For 12 crystals of space group R3m that contain carbon, the lattice parameter a, maximum zone-centre phonon frequency without LO shift, elastic constant C12 and Young's modulus were calculated with PBE using the unnamed plane-wave code and are given below.

```
crystal,a (Å),"max. phonon at Γ, no LO shift (cm⁻¹)",C12 (GPa),Young's modulus (GPa)
In2CS,3.849,509.58,53.72,74
HgSnCO,3.618,566.46,58.91,118
HfAlWC,3.138,663.26,90.56,186
Al2TeC,3.662,673.14,31.46,95
TiTa2NbC4,3.146,684.48,147.32,510
Al2CS,3.457,717.61,60.73,143
TiZnTeC,3.756,754.95,19.63,48
TiZnSeC,3.683,790.77,36.85,64
TiZnCS,3.631,800.58,46.80,72
Si4PbC5,3.218,906.33,88.10,325
Si4SnC5,3.193,907.40,93.99,356
SiC,3.095,911.15,105.24,432
```

TiTa2NbC4 has the highest elastic constant C12 in the table at 147.32 GPa, while TiZnTeC has the lowest at 19.63 GPa. A higher elastic constant C12 mostly goes with a higher Young's modulus. Compared with Al2TeC, TiZnCS has a higher elastic constant C12, 46.80 GPa against 31.46 GPa, and nevertheless a lower Young's modulus, 72 GPa against 95 GPa. The 3 crystals that contain zinc have a mean elastic constant C12 of 34.43 GPa, the others one of 81.11 GPa.